**Overview of crystals of 5 elements with calculated formation energy, density and mean nearest-neighbour distance**

The table lists the formation energy, density and mean nearest-neighbour distance of 9 crystals of 5 elements, calculated with PBEsol in VASP 6.6.1.

```
crystal,formation energy (eV/atom),density (g/cm³),mean nearest-neighbour distance (Å)
CsRbNaScF6 (P4/nmm),-3.34,4.06,2.2513
Zn2Si2SbAsP2 (P1),-0.15,4.35,2.3348
AlGaIn2SbAs3 (Cm),-0.18,5.18,2.5469
Al2Ga2In4Sb3As5 (Amm2),-0.18,5.23,2.5602
Ba2Ca2ZnPd3O8 (P4/mmm),-1.73,5.86,2.1129
Ga2CuAgTe2Se2 (C2),-0.31,5.89,2.4862
Ti4Ni2WMoSi8 (Cm),-0.52,6.07,2.3714
Ga2Au4Sn4BiSb (P-42m),-0.10,10.02,2.8162
Zr2Hf2TaNbN6 (C2),-1.72,11.09,2.2132
```

Ba2Ca2ZnPd3O8 marks the lower end of the mean nearest-neighbour distance values with 2.1129 Å, and Ga2Au4Sn4BiSb the upper end with 2.8162 Å. The table shows a tendency for the formation energy to increase along with the mean nearest-neighbour distance. Counter to this tendency, the formation energy of Ga2CuAgTe2Se2 (−0.31 eV/atom) is lower than that of Zn2Si2SbAsP2 (−0.15 eV/atom), even though the mean nearest-neighbour distance of Ga2CuAgTe2Se2 is larger (2.4862 Å vs 2.3348 Å).